For 11 point defects in crystals that contain strontium, the defect formation energy, maximum shift of a host atom and outward shift of the neighbours were calculated with PET-OMat-S. The calculations were run in UPET, and the results are collected in the table below.

| crystal | crystal structure | defect | defect formation energy (eV) | max. shift of a host atom (Å) | mean outward shift of neighbours (Å) |
|---|---|---|---|---|---|
| Sr2AlGa3Au4 | P-4m2 | Ga-on-Au antisite (site 1 of 3), cell of 30 atoms | 0.25 | 0.12 | 0.0 |
| BaSr2Hf3O9 | P4/mmm | Ba-on-Sr antisite, cell of 30 atoms | 0.00 | 0.04 | 0.0 |
| LiSrH3 | cubic perovskite | H vacancy, cell of 39 atoms | 1.18 | 0.08 | 0.1 |
| SrLi3GaTe4 | P-43m | Ga-on-Te antisite, cell of 36 atoms | 1.96 | 0.87 | 0.5 |
| Sr4Se3S | Pm-3m | S-on-Se antisite, cell of 32 atoms | -0.17 | 0.05 | 0.0 |
| SrLa2P2Cl2 | Cc | La vacancy (site 2 of 2), cell of 27 atoms | 3.70 | 0.91 | 0.0 |
| BaSr2Ti2SnO9 | P3m1 | Ti-on-Sr antisite (site 1 of 2), cell of 30 atoms | 2.43 | 0.50 | 0.0 |
| SrCd2SbP | P3m1 | Sb-on-Cd antisite (4-fold site), cell of 30 atoms | 1.40 | 0.21 | 0.1 |
| SrMg4Ti | P-6m2 | Ti-on-Mg antisite (next to 6 Mg), cell of 36 atoms | 1.39 | 0.08 | -0.1 |
| SrCu2Sb2 | P4/nmm | Sb vacancy (4-fold site), cell of 29 atoms | 0.48 | 0.19 | 0.1 |
| SrCuP | P6_3/mmc | P vacancy, cell of 23 atoms | 3.58 | 0.14 | 0.1 |

The maximum shift of a host atom ranges from 0.04 Å for the Ba-on-Sr antisite in BaSr2Hf3O9 to 0.91 Å for the La vacancy in SrLa2P2Cl2. Where the maximum shift of a host atom is larger, the defect formation energy is mostly higher too. The tendency does not hold for the Ga-on-Te antisite in SrLi3GaTe4 and the P vacancy in SrCuP. Of the two, the Ga-on-Te antisite in SrLi3GaTe4 has the larger maximum shift of a host atom, at 0.87 Å compared with 0.14 Å. Its defect formation energy, however, is lower: 1.96 eV compared with 3.58 eV. All defects are taken as neutral. The energies are given for atoms exchanged with the pure elements.